**The formation energy, volume per atom and density of crystals of three elements**

This table gives calculated formation energy, volume per atom and density for 19 crystals of three elements. The method is MACE-MPA-0, and the program is MACE. Mean atomic masses are given by the formula of each crystal and are not results of the calculations.

| crystal | structure | formation energy (eV/atom) | mean atomic mass (u) | volume per atom (Å³) | density (g/cm³) |
|---|---|---|---|---|---|
| Fe2PtPb | F-43m | 0.289 | 128.49 | 16.3 | 13.07 |
| Eu2TeS | P4/mmm | -1.808 | 115.90 | 30.5 | 6.31 |
| Mg2NiTe3 | P6_322 | -0.461 | 81.68 | 24.4 | 5.56 |
| La2SeO2 | P-3m1 | -3.244 | 77.76 | 20.9 | 6.19 |
| ZrTaC2 | C2/m | -0.807 | 74.05 | 12.0 | 10.22 |
| PdPtSi4 | Fdd2 | -0.363 | 68.97 | 16.2 | 7.07 |
| Si5Ge2Sn3 | Cm | 0.105 | 64.18 | 24.8 | 4.30 |
| AlNi6Ru | P4/mmm | -0.153 | 60.03 | 11.5 | 8.64 |
| Zr3HfS8 | I-42m | -1.307 | 59.05 | 21.0 | 4.68 |
| HfTiSi4 | Amm2 | -0.572 | 56.45 | 15.2 | 6.16 |
| RuMo2N3 | Cmc2_1 | -0.087 | 55.83 | 9.8 | 9.44 |
| B3SbAs2 | Imm2 | 0.164 | 50.67 | 15.2 | 5.52 |
| ZrSnO4 | Pmma | -2.640 | 45.66 | 13.0 | 5.84 |
| TaAlO4 | Cmc2_1 | -2.885 | 45.32 | 12.2 | 6.15 |
| TiCoSi | P-62m | -0.796 | 44.96 | 12.9 | 5.77 |
| ZrGeO3 | Amm2 | -2.434 | 42.37 | 14.8 | 4.76 |
| NbAlC2 | R-3m | -0.018 | 35.98 | 10.8 | 5.55 |
| SiCO4 | P321 | -1.788 | 17.35 | 11.7 | 2.46 |
| CaMgB8 | Pmn2_1 | -0.139 | 15.09 | 9.4 | 2.68 |

As a rule, though not without exceptions, a higher mean atomic mass goes with a larger volume per atom in this table. Compare AlNi6Ru with ZrGeO3: a higher mean atomic mass for AlNi6Ru (60.03 u against 42.37 u) comes with a smaller volume per atom (11.5 Å³ against 14.8 Å³). Of all entries, Eu2TeS shows the largest volume per atom and CaMgB8 the smallest volume per atom. Averaged over the 3 crystals that contain carbon, the volume per atom is 11.5 Å³. For the remaining crystals it is 16.8 Å³.